Calculated surface energy and band gap for films that contain cadmium

This page lists the surface energy and band gap of 14 films that contain cadmium. I calculated all values with LDA in GPAW 26.7.0.

```
crystal           crystal structure    film  surface energy (J/m²)  band gap (eV)
MgZn2CdO4(11-20)               P3m1   8.2 Å                   1.12           1.30
Mg4CdO5(010)                   Immm   4.3 Å                   0.97           2.26
LiCd(001)                     Fd-3m  11.3 Å                   0.92           0.00
ZnCdO2(11-20)                   R3m   6.6 Å                   0.91           0.86
CdO(001)                  rock salt  16.3 Å                   0.85           0.00
MgCdS2(11-20)                  P3m1   8.1 Å                   0.58           2.44
Zn2CdSe3(11-20)                P3m1   6.1 Å                   0.49           1.69
Cd2SeS(110)                  P4/mmm  10.9 Å                   0.41           0.00
ZnCd2Te2Se(010)                Imm2   8.7 Å                   0.40           1.08
CdSe(10-10)                wurtzite  14.8 Å                   0.39           0.92
CdTe(110)               zinc blende   6.8 Å                   0.38           1.44
Cd2TeSe(11-20)                 P3m1   6.6 Å                   0.35           1.67
CdHgTeSe(11-20)                P3m1   4.4 Å                   0.25           1.73
CdHgTeS(11-20)                 P3m1   8.7 Å                   0.24           1.06
```

Surface energy ranges from 0.24 J/m² for CdHgTeS(11-20) up to 1.12 J/m² for MgZn2CdO4(11-20). Between band gap and surface energy there is no clear pattern in this table. The 4 crystals that contain oxygen have a mean surface energy of 0.96 J/m². The others average 0.44 J/m².